### Calculated maximum atomic spin moment and volume per atom for crystals of four elements

Below are the maximum atomic spin moment and volume per atom of 12 crystals of four elements. All values were calculated with PBE+U using VASP.

```
crystal       structure  max. spin moment of an atom (μB)  volume per atom (Å³)
KNiBO3       P2_12_12_1                              1.77                  13.6
Sr2NiSn2O7      P-42_1m                              1.78                  16.8
SrCoGeO4           Pnma                              2.73                  14.5
Ba3CoGe5O14        P321                              2.74                  14.9
Na2CoNiF6            C2                              2.81                  13.2
CsNa3Mn2F12       P-4m2                              2.97                  15.6
Rb2NaCo3F12        C2/m                              3.26                  15.8
Na2MnInF8          Cmcm                              3.83                  14.2
Sr2ScMn3O7         Pmmm                              4.23                  13.3
Rb3MnNi2F9     P6_3/mmc                              4.65                  15.4
Sr2MnGaF9          P2_1                              4.66                  14.8
EuNi4Cu5Sn4      I4/mcm                              6.73                  16.4
```

Put side by side, the maximum atomic spin moment and volume per atom values show no clear pattern. With a maximum atomic spin moment of 1.77 μB for KNiBO3 and 1.78 μB for Sr2NiSn2O7, the two are close, yet the volume per atom is 13.6 Å³ for KNiBO3 and 16.8 Å³ for Sr2NiSn2O7.